### Crystals of space group R3m: longitudinal speed of sound, transverse speed of sound and Young's modulus

We ran PET-MAD-S 1.6 calculations in UPET 0.3.1 for 8 crystals of space group R3m. The table shows the resulting longitudinal speed of sound, transverse speed of sound and Young's modulus.

```
crystal       longitudinal speed of sound (km/s)  transverse speed of sound (km/s)  Young's modulus (GPa)
K3Li3AsP                                   3.819                             1.819                     17
VTlC2                                      4.601                             2.095                     96
VInC2                                      6.002                             2.806                    121
Al3Ga4P7                                   6.534                             3.786                    120
TiVC                                       6.721                             3.122                    136
Cd2Hg6Te6SeS                               2.811                             1.277                     32
VGaC2                                      7.142                             3.622                    174
CdHgTeS                                    3.192                             1.515                     40
```

The transverse speed of sound and the longitudinal speed of sound mostly go together: a higher transverse speed of sound usually means a higher longitudinal speed of sound. Al3Ga4P7 and TiVC break the trend. With 3.786 km/s, the transverse speed of sound of Al3Ga4P7 is higher than the 3.122 km/s of TiVC. The longitudinal speed of sound of Al3Ga4P7 is lower, though: 6.534 km/s against 6.721 km/s. In longitudinal speed of sound, Cd2Hg6Te6SeS sits at the bottom with 2.811 km/s. VGaC2 sits at the top with 7.142 km/s.

Not all of these crystals may be possible to make. Some are known only from calculations.